The table lists the elastic constant C44, c-axis thermal expansion coefficient at 300 K and lattice thermal conductivity at 300 K of 8 crystals that contain oxygen, all calculated with PET-OMAD-S in UPET.

| crystal | structure | C44 (GPa) | c-axis thermal expansion coefficient at 300 K (×10⁻⁶/K) | lattice thermal conductivity at 300 K (W/(m K)) |
|---|---|---|---|---|
| BeO | wurtzite | 121.8 | 3 | 346.58 |
| LiAlO2 | R-3m | 50.5 | 13 | 19.81 |
| YPO4 | I4_1/amd | 72.1 | 6 | 15.27 |
| CaMgO2 | R-3m | 87.5 | 8 | 15.04 |
| LaScO3 | P-6m2 | 27.4 | 9 | 10.72 |
| MgZnO2 | R-3m | 71.9 | 12 | 9.95 |
| NaTlO2 | R-3m | 31.0 | 33 | 4.65 |
| Na2HgO2 | I4/mmm | 20.4 | 21 | 4.49 |

At the top of the elastic constant C44 range stands BeO with 121.8 GPa. At the bottom stands Na2HgO2 with 20.4 GPa. In most pairs of crystals, the one with the higher elastic constant C44 has the smaller c-axis thermal expansion coefficient at 300 K. Compare LiAlO2 and LaScO3: the elastic constant C44 is 50.5 GPa for LiAlO2 and 27.4 GPa for LaScO3, while the c-axis thermal expansion coefficient at 300 K is 13 ×10⁻⁶/K and 9 ×10⁻⁶/K. Against the tendency, the c-axis thermal expansion coefficient at 300 K of LiAlO2 is larger.